### Table of mean nearest-neighbour distance, formation energy and density for crystals that contain hafnium

Listed are 7 crystals that contain hafnium with their mean nearest-neighbour distance, formation energy and density, as calculated by rVV10 in the unnamed code.

| crystal | mean nearest-neighbour distance (Å) | formation energy (eV/atom) | density (g/cm³) |
|---|---|---|---|
| ThCa2HfBr12 (Pmm2) | 2.91 | -1.95 | 5.24 |
| HfTiSe2S2 (P2/m) | 2.53 | -1.37 | 5.45 |
| Hf2Te3Se (Cm) | 2.81 | -0.88 | 7.51 |
| HfTaCN (Pmm2) | 2.28 | -0.71 | 13.17 |
| Hf3WTe4S4 (P3m1) | 2.73 | -0.74 | 7.51 |
| ZrHfTeS3 (Cm) | 2.63 | -1.46 | 5.35 |
| HfSe2 (R-3m) | 2.71 | -1.27 | 7.05 |

Values of the formation energy range from -1.95 eV/atom for ThCa2HfBr12 to -0.71 eV/atom for HfTaCN. A general tendency is seen: as the formation energy becomes higher, the density mostly becomes higher too.